## A computational survey of Fermi velocity and density of states near the Fermi level in crystals with the bcc structure

We report the Fermi velocity and density of states near the Fermi level of 6 crystals with the bcc structure. All values were obtained from PBE calculations performed with FLEUR. The geometries used here were obtained from an earlier relaxation with r2SCAN.

\begin{tabular}{lrr}
\hline
crystal & mean Fermi velocity (×10⁵ m/s) & DOS within 0.2 eV of the Fermi level (states/eV per atom) \\
\hline
In & 14.63 & 0.47 \\
Cs & 5.55 & 1.28 \\
Ta & 5.94 & 1.34 \\
Nb & 5.56 & 1.53 \\
Zr & 3.99 & 1.84 \\
Ti & 2.95 & 2.31 \\
\hline
\end{tabular}

The Fermi velocity ranges from 2.95 ×10⁵ m/s for Ti to 14.63 ×10⁵ m/s for In. In general, the density of states near the Fermi level is lower where the Fermi velocity is higher, although the relation is not strict. This tendency is not without exceptions. Although Ta has the higher Fermi velocity (5.94 ×10⁵ m/s against 5.55 ×10⁵ m/s for Cs), its density of states near the Fermi level of 1.34 states/eV per atom is higher than that of Cs, 1.28 states/eV per atom.